### Mean nearest-neighbour distance and minimum direct gap of crystals that contain oxygen

The 12 crystals that contain oxygen in the table below were treated with PBE+D3(BJ) in SIESTA 5.4.2, and their calculated mean nearest-neighbour distance and minimum direct gap are listed.

| crystal | structure | mean nearest-neighbour distance (Å) | minimum direct gap (eV) |
|---|---|---|---|
| Si2N2O | Cmc2_1 | 1.683 | 5.4 |
| CaCO3 | R-3c | 1.517 | 5.0 |
| CaSiO3 | R-3c | 1.745 | 3.8 |
| LaAsO4 | I4_1/amd | 1.856 | 3.5 |
| NaLiO | P4/nmm | 2.105 | 3.5 |
| NaNO3 | R-3c | 1.504 | 3.1 |
| AlGaO3 | R-3c | 1.865 | 2.8 |
| CaGeO3 | R-3c | 1.860 | 2.8 |
| Ga3InO6 | R3 | 1.978 | 1.9 |
| MgZnO2 | P3m1 | 1.988 | 1.9 |
| CsAgO | I4/mmm | 2.379 | 1.5 |
| Ba4Sb2O | I4/mmm | 2.999 | 0.9 |

Crystals with a larger minimum direct gap generally have a smaller mean nearest-neighbour distance. This tendency is not without exceptions. CaSiO3 has a larger minimum direct gap than NaNO3 (3.8 eV against 3.1 eV), yet its mean nearest-neighbour distance is larger (1.745 Å against 1.504 Å). The mean nearest-neighbour distance grows with each step down the group in the series CaCO3 1.517 Å, CaSiO3 1.745 Å, CaGeO3 1.860 Å, in which all other elements are kept the same. Values of the mean nearest-neighbour distance range from 1.504 Å for NaNO3 to 2.999 Å for Ba4Sb2O.